Below are the work function, mean nearest-neighbour distance and surface energy of 17 films with (010) faces. They were calculated, not measured. The method was PBEsol, and the program was VASP.

```
crystal          crystal structure    film  work function (eV)  mean nearest-neighbour distance (Å)  surface energy (J/m²)
AgW3(010)                     Immm   6.6 Å                 5.1                                2.676                   2.82
W5Mo(010)                     Cmmm   6.7 Å                 4.9                                2.673                   3.59
IrTe2(010)                    C2/m   8.0 Å                 4.8                                2.542                   1.10
OsSbSe(010)                 P2_1/c   9.5 Å                 4.7                                2.469                   1.31
NbWO4(010)                    Cmmm  10.6 Å                 4.7                                1.959                   1.35
HfPtSi(010)                   Pnma   7.7 Å                 4.6                                2.506                   2.57
GaIn2Sb2As(010)               Imm2  13.3 Å                 4.5                                2.622                   0.47
TiAl2(010)                    Cmmm  12.1 Å                 4.3                                2.707                   1.74
InSe(010)                     Pnnm  16.6 Å                 4.3                                2.690                   0.58
In2AuSn2(010)                 Fmm2   7.3 Å                 4.2                                3.017                   0.48
Zr2ZnAl2Ni(010)               C2/m   5.7 Å                 4.2                                2.559                   1.92
ZrHfSi2(010)                Pmc2_1  15.7 Å                 3.9                                2.560                   2.54
HfTi3N2(010)                  Amm2   7.0 Å                 3.6                                2.052                   2.42
Ce2ZnCu3(010)                   Cm   4.4 Å                 3.5                                2.472                   1.40
ZrNiSi2(010)                Pmn2_1  11.3 Å                 3.4                                2.425                   2.31
Hf3C2N(010)                   Immm   4.6 Å                 2.9                                2.199                   2.07
Zr2NbCN2(010)                 Imm2   4.5 Å                 2.8                                2.160                   1.65
```

The surface energy ranges from 0.47 J/m² for GaIn2Sb2As(010) to 3.59 J/m² for W5Mo(010). The surface energy and the mean nearest-neighbour distance show no clear relation in this table. The 3 crystals that contain indium have a mean surface energy of 0.51 J/m². The others have a mean of 2.06 J/m².